### Results for crystals of space group Pnma: density and band gap

The table lists 12 crystals of space group Pnma with their density and band gap, all calculated with r2SCAN in VASP 6.6.1.

```
crystal,density (g/cm³),band gap (eV)
PtGe,13.6,0.00
HfSi,10.2,0.00
PbF2,8.5,4.76
NiSi,6.1,0.00
SnSe,5.8,1.02
Sb2Se3,5.5,1.15
BaF2,5.4,7.69
CaVAgO4,4.5,2.46
BaH2,4.1,3.35
SrH2O2,3.5,4.77
Rb,1.5,0.00
Na,1.0,0.00
```

There is no clear connection here between the density and the band gap.